Calculations with PBEsol in SIESTA 5.4.2 were made for 12 crystals of four elements, and the maximum zone-centre phonon frequency without LO shift and volume per atom obtained from them are listed below.

| crystal | structure | max. phonon at Γ, no LO shift (cm⁻¹) | volume per atom (Å³) |
|---|---|---|---|
| Re2MoSeO12 | P4mm | 1021.8 | 14.23 |
| Mg2TaAlO6 | Fm-3m | 962.7 | 10.90 |
| BaYSiH | P-6m2 | 829.4 | 24.08 |
| BaScSiH | P-6m2 | 747.0 | 21.69 |
| AlGaAu2O4 | R-3m | 721.9 | 11.63 |
| GaCu2BS4 | I-42m | 668.2 | 16.14 |
| Sc2AlGaO6 | R3 | 664.2 | 10.25 |
| GaIn2As2N | P3m1 | 500.3 | 22.27 |
| GaIn2As2P | P3m1 | 316.6 | 25.83 |
| RbKCuBr4 | I-4m2 | 228.9 | 35.60 |
| Ga2In2Sb3As | Pm | 223.8 | 30.49 |
| CdCu2SnTe4 | I-42m | 197.3 | 29.67 |

Among the crystals of the table, Re2MoSeO12 had the highest maximum zone-centre phonon frequency without LO shift, at 1021.8 cm⁻¹, and CdCu2SnTe4 the lowest, at 197.3 cm⁻¹. In most cases, a crystal with a higher maximum zone-centre phonon frequency without LO shift than another had a smaller volume per atom.

This did not hold for BaYSiH and Sc2AlGaO6. The maximum zone-centre phonon frequency without LO shift of BaYSiH was higher (829.4 cm⁻¹ against 664.2 cm⁻¹), while its volume per atom was larger (24.08 Å³ against 10.25 Å³). Splitting the table into the 4 crystals that contain oxygen and the rest gave mean values of the maximum zone-centre phonon frequency without LO shift of 842.6 cm⁻¹ and 463.9 cm⁻¹, respectively.